### Point defects in crystals that contain silicon: defect formation energy, outward shift of the neighbours and gap between filled and empty levels

Below are the calculated defect formation energy, outward shift of the neighbours and gap between filled and empty levels of 10 point defects in crystals that contain silicon. The calculations used PBEsol as implemented in the unnamed plane-wave code.

```
crystal        crystal structure                                                                      defect  defect formation energy (eV)  mean outward shift of neighbours (Å)  gap between filled and empty levels (eV)
Mg2SiO4                   spinel                                                Mg vacancy, cell of 55 atoms                         8.279                                  0.09                                     0.000
Si4Ge                         C2                                                Ge vacancy, cell of 29 atoms                         3.591                                 -0.40                                     0.000
SiGe4                      I-4m2                                  Ge vacancy (site 1 of 5), cell of 49 atoms                         3.336                                 -0.46                                     0.000
HfSi4C5                      I-4                  Si-on-C antisite (next to 1 Hf and 3 Si), cell of 40 atoms                         2.872                                  0.35                                     0.947
Si3Ge5Sn2                   Imm2                                  Ge vacancy (site 2 of 3), cell of 29 atoms                         1.968                                 -0.48                                     0.000
Ag2HgSiTe2Se2                 C2                                         Se-on-Si antisite, cell of 32 atoms                         1.809                                  0.21                                     0.271
TiSi2O6                     C222                                         Si-on-Ti antisite, cell of 36 atoms                         0.808                                 -0.16                                     4.109
Si3Ge                       P3m1                           Si-on-Ge antisite (site 3 of 3), cell of 48 atoms                         0.083                                 -0.03                                     0.195
Si2GeN4                   P2_1/m                                         Si-on-Ge antisite, cell of 42 atoms                        -2.478                                 -0.08                                     3.640
SnSiO4                      Cmmm  Si-on-Sn antisite, −1% biaxial strain in the (001) plane, cell of 24 atoms                        -2.763                                 -0.17                                     2.109
```

As a rule, though not without exceptions, the defect formation energy is lower for crystals whose gap between filled and empty levels is larger. The comparison of the Si-on-C antisite in HfSi4C5 with the Si-on-Ge antisite in Si3Ge runs against the tendency: the gap between filled and empty levels of the Si-on-C antisite in HfSi4C5 is larger (0.947 eV against 0.195 eV), whereas its defect formation energy is higher (2.872 eV against 0.083 eV).